# Crystals of space group I4/m: calculated volume per atom and density

For 18 crystals of space group I4/m, the table gives the volume per atom and density as we calculate them with MACE-MPA-0, using MACE. The mean atomic mass does not come from the calculations: it follows from the formula.

\begin{tabular}{lrrr}
\hline
crystal & volume per atom (Å³) & density (g/cm³) & mean atomic mass (u) \\
\hline
Ti4O5 & 10.3 & 4.9 & 30 \\
Ca2NbRuO6 & 12.3 & 5.0 & 37 \\
Sr2GaSbO6 & 12.7 & 6.0 & 46 \\
BaTiO3 & 15.8 & 4.9 & 47 \\
Sr2MgWO6 & 12.9 & 6.1 & 48 \\
Sr2RuSnO6 & 13.2 & 6.2 & 49 \\
Sr2CaWO6 & 14.4 & 5.7 & 50 \\
Sr2HfTiO6 & 13.1 & 6.3 & 50 \\
Sr2TiPbO6 & 13.7 & 6.4 & 53 \\
Ba2CaWO6 & 15.5 & 6.4 & 59 \\
MgMoPb2O6 & 13.1 & 8.0 & 63 \\
AlRuBi2O6 & 11.8 & 9.0 & 64 \\
PbZrO3 & 18.2 & 6.3 & 69 \\
NbRuPb2O6 & 13.3 & 8.8 & 70 \\
CaWPb2O6 & 14.7 & 8.3 & 73 \\
CrAu4 & 17.6 & 15.9 & 168 \\
Au4Mo & 17.4 & 16.9 & 177 \\
LuAu4 & 18.9 & 16.9 & 193 \\
\hline
\end{tabular}

Sorting the rows by volume per atom shows that the mean atomic mass mostly grows along with it, so a larger volume per atom tends to mean a higher mean atomic mass. BaTiO3 and AlRuBi2O6 go against this tendency. The volume per atom of BaTiO3 is larger (15.8 Å³ against 11.8 Å³), yet its mean atomic mass is lower (47 u against 64 u).